## A survey of densities of states near the Fermi level in crystals that contain nitrogen

Listed below are 10 crystals that contain nitrogen together with their densities of states near the Fermi level, as calculated with vdW-DF-cx in VASP. All structures were first relaxed with PBEsol and then used as they were. Only the mean atomic mass is not a calculated quantity here. It is determined by the chemical formula.

| crystal | DOS within 0.2 eV of the Fermi level (states/eV per atom) | mean atomic mass (u) |
|---|---|---|
| TiNbN2 (C2/m) | 0.4 | 42.2 |
| CaSiBN (P4/nmm) | 0.2 | 23.2 |
| Al3AsN2 (P3m1) | 0.2 | 30.6 |
| CaGeBN (P4/nmm) | 0.1 | 34.4 |
| VWN2 (Amm2) | 0.5 | 65.7 |
| RuMoN (I-4m2) | 0.8 | 70.3 |
| CaSnBN (P4/nmm) | 0.2 | 45.9 |
| TiMoN (I-4m2) | 0.5 | 52.6 |
| Zr2HfTi2N5 (R3m) | 0.4 | 52.7 |
| ZrN (rock salt) | 0.3 | 52.6 |

The density of states near the Fermi level is highest for RuMoN (0.8 states/eV per atom) and lowest for CaGeBN (0.1 states/eV per atom). On the whole, the density of states near the Fermi level is higher in crystals whose mean atomic mass is higher, although not in every case. A counterexample is provided by CaGeBN and CaSiBN. With a mean atomic mass of 34.4 u, CaGeBN lies above CaSiBN at 23.2 u, but its density of states near the Fermi level, at 0.1 states/eV per atom, is lower than the 0.2 states/eV per atom found for CaSiBN.